Below are the formation energy, volume per atom, minimum direct gap and density for 11 crystals that contain lithium. I computed every value with vdW-DF-C09 in SIESTA.

| crystal | structure | formation energy (eV/atom) | volume per atom (Å³) | minimum direct gap (eV) | density (g/cm³) |
|---|---|---|---|---|---|
| Li2SnTe3 | Imm2 | -0.527 | 32.34 | 0.5 | 4.410 |
| LiH2N | P4_2/ncm | -0.654 | 7.06 | 3.4 | 1.351 |
| LiH2N | Fddd | -0.671 | 7.71 | 3.3 | 1.236 |
| LiH2N | I-4 | -0.671 | 7.80 | 3.4 | 1.222 |
| LiSbSO | R3m | -1.191 | 16.12 | 2.0 | 4.551 |
| LiInO2 | P6_3/mmc | -1.771 | 13.89 | 1.8 | 4.596 |
| Li2SbPO6 | R-3 | -1.866 | 9.06 | 2.1 | 4.811 |
| Li2VSbO6 | R-3 | -2.089 | 9.93 | 2.0 | 4.723 |
| LiAlO2 | P6_3/mmc | -2.691 | 10.00 | 3.7 | 2.736 |
| Li2TaNbO6 | R-3 | -2.878 | 10.64 | 2.9 | 5.991 |
| Li2TaNbO6 | R3 | -2.889 | 10.58 | 3.4 | 6.024 |

- The density runs from 1.222 g/cm³ for LiH2N (I-4) up to 6.024 g/cm³ for Li2TaNbO6 (R3).
- Where the formation energy is higher, the density is usually lower. The rule is not strict.
- LiInO2 and LiAlO2 do not fit the trend: formation energy -1.771 eV/atom against -2.691 eV/atom, yet density 4.596 g/cm³ against 2.736 g/cm³, so the density of LiInO2 is higher.
- Mean density: 1.270 g/cm³ over the 3 crystals that contain hydrogen, 4.730 g/cm³ over all others.